**The density and volume per atom of crystals of space group Cmmm**

The table below holds the density and volume per atom of 14 crystals of space group Cmmm, obtained from PBE calculations performed in the unnamed plane-wave code. Unlike the other columns, the mean atomic mass comes directly from the formula, not from the calculations.

```
crystal   density (g/cm³)  volume per atom (Å³)  mean atomic mass (u)
OsH2                 13.9                   7.6                    64
CaAu4                 8.7                  31.6                   166
PtSi3Ge2              5.8                  20.4                    71
GaIn3SbN              5.1                  29.6                    92
Hf2Si3                5.1                  28.7                    88
Sn2As2Se              4.8                  32.1                    93
Si3Ge                 4.1                  16.0                    39
Mg3Sn2N2              3.2                  24.7                    48
GaH3                  3.2                   9.5                    18
KC                    1.9                  22.0                    26
BN                    1.9                  11.0                    12
Cs                    1.6                 135.2                   133
MgH                   1.6                  13.4                    13
Mg2H3                 1.2                  14.8                    10
```

In most cases, the volume per atom is larger where the mean atomic mass is higher. The trend does not hold for OsH2 and Mg2H3. Although the mean atomic mass of OsH2 is higher (64 u versus 10 u), its volume per atom, 7.6 Å³, is smaller than that of Mg2H3, 14.8 Å³. Cs has the largest volume per atom in the table at 135.2 Å³, while OsH2 has the smallest at 7.6 Å³.